## Calculated Fermi velocity and density of states near the Fermi level of crystals of two elements

VASP calculations with LDA gave the Fermi velocity and density of states near the Fermi level of the 12 crystals of two elements tabulated below. All calculations use structures relaxed earlier with PBEsol. Unlike the other columns, the mean atomic mass comes from the formula alone.

```
crystal  structure  mean Fermi velocity (×10⁵ m/s)  DOS within 0.2 eV of the Fermi level (states/eV per atom)  mean atomic mass (u)
LiAl         Fd-3m                            5.49                                                        0.2                    17
TaW2          Fmmm                            8.22                                                        0.4                   183
NbMo2         Fmmm                            8.11                                                        0.5                    95
LaGa2       P6/mmm                            4.44                                                        0.6                    93
NbMo          Cmmm                            7.98                                                        0.6                    94
VIr3        I4/mmm                            4.18                                                        0.8                   157
TiW2          Fmmm                            4.65                                                        1.0                   139
CuRu       WC type                            3.73                                                        1.2                    82
AgRu          R-3m                            3.76                                                        1.3                   104
CoRh          R-3m                            3.36                                                        1.4                    81
CoRu        P4/mmm                            3.90                                                        1.5                    80
VFe      CsCl type                            2.53                                                        1.5                    53
```

Crystals with a higher Fermi velocity mostly have a lower density of states near the Fermi level. The tendency fails for NbMo2 compared with LiAl: Fermi velocity 8.11 ×10⁵ m/s against 5.49 ×10⁵ m/s, yet density of states near the Fermi level 0.5 states/eV per atom against 0.2 states/eV per atom, so its density of states near the Fermi level is higher despite its higher Fermi velocity. Mean density of states near the Fermi level: 1.3 states/eV per atom for the 3 crystals that contain ruthenium, 0.8 states/eV per atom for the rest.